Values of band gap, density and mean nearest-neighbour distance for crystals that contain cadmium

We calculated the band gap, density and mean nearest-neighbour distance of 11 crystals that contain cadmium with LAK, using VASP, and collected the results in this table. The mean atomic mass isn't a calculated result. It follows directly from the formula.

| crystal | structure | band gap (eV) | mean atomic mass (u) | density (g/cm³) | mean nearest-neighbour distance (Å) |
|---|---|---|---|---|---|
| CdTiO3 | R-3 | 3.535 | 41.7 | 5.6 | 1.9816 |
| ZrCdN2 | R-3m | 2.141 | 57.9 | 7.2 | 2.3175 |
| BeCd3Se4 | P-43m | 1.780 | 82.8 | 5.1 | 2.4528 |
| ZnCdSeS | Pmm2 | 1.696 | 72.2 | 4.8 | 2.4731 |
| Ga2CdSe4 | I-4 | 2.109 | 81.1 | 4.9 | 2.4864 |
| CdHg3S4 | R3m | 0.252 | 105.3 | 6.4 | 2.6061 |
| Cd2SeS | P3m1 | 1.382 | 84.0 | 4.9 | 2.6170 |
| CdPbS2 | P4/mmm | 0.000 | 95.9 | 6.4 | 2.9158 |
| CsCdBr3 | cubic perovskite | 1.698 | 97.0 | 4.6 | 3.0301 |
| CsCdBr3 | P6_3/mmc | 3.619 | 97.0 | 4.5 | 3.0351 |
| ZnCd3 | Cu3Au type | 0.000 | 100.7 | 7.5 | 3.1524 |

On the whole, a larger mean nearest-neighbour distance goes along with a higher mean atomic mass in this table. CsCdBr3 (cubic perovskite) and CdHg3S4 go against the trend. With 3.0301 Å against 2.6061 Å, CsCdBr3 (cubic perovskite) has the larger mean nearest-neighbour distance, yet its mean atomic mass of 97.0 u is lower than the 105.3 u of CdHg3S4. ZnCd3 comes out on top for mean nearest-neighbour distance with 3.1524 Å, while CdTiO3 sits at the bottom with 1.9816 Å.